**Point defects in crystals that contain aluminium: maximum shift of a host atom, defect formation energy, outward shift of the neighbours and gap between filled and empty levels**

For 8 point defects in crystals that contain aluminium, the table reports the maximum shift of a host atom, defect formation energy, outward shift of the neighbours and gap between filled and empty levels, computed at the PBE level in VASP.

| crystal | crystal structure | defect | max. shift of a host atom (Å) | defect formation energy (eV) | mean outward shift of neighbours (Å) | gap between filled and empty levels (eV) |
|---|---|---|---|---|---|---|
| AlIn2N3 | P3m1 | In-on-Al antisite (site 1 of 2), cell of 36 atoms | 0.2 | 2.1 | 0.221 | 0.3 |
| AlBN2 | P-4m2 | Al-on-B antisite, cell of 32 atoms | 0.2 | −1.1 | 0.220 | 3.1 |
| Al4As3P | Pmm2 | P-on-Al antisite (next to 4 As), cell of 32 atoms | 0.1 | 2.7 | 0.060 | 0.2 |
| Al2GaP3 | Cm | Ga-on-Al antisite (site 4 of 4), cell of 24 atoms | 0.0 | 0.4 | 0.005 | 1.7 |
| AlGa4In3As8 | Pm | Al-on-Ga antisite (site 4 of 4), cell of 32 atoms | 0.0 | −0.3 | −0.009 | 0.0 |
| GaAlN2 | P-4m2 | N vacancy, cell of 31 atoms | 0.1 | 4.5 | −0.037 | 0.0 |
| AlGaInP3 | P3m1 | Ga-on-In antisite (site 2 of 2), cell of 36 atoms | 0.2 | −0.5 | −0.138 | 1.0 |
| Al6As5P | Cm | As vacancy (site 1 of 5), cell of 23 atoms | 0.4 | 3.8 | −0.149 | 0.0 |

The 3 crystals that contain arsenic have a mean gap between filled and empty levels of 0.1 eV, compared with 1.2 eV for the others. Crystals with a larger gap between filled and empty levels tend to have a lower defect formation energy, although the relation is not strict. The In-on-Al antisite in AlIn2N3 and the Al-on-Ga antisite in AlGa4In3As8 run against the tendency: with a gap between filled and empty levels of 0.3 eV against 0.0 eV, the In-on-Al antisite in AlIn2N3 has the larger gap between filled and empty levels, whereas its defect formation energy, 2.1 eV against −0.3 eV, is higher.

The energies listed refer to neutral defects, for which atoms are exchanged with the pure elements.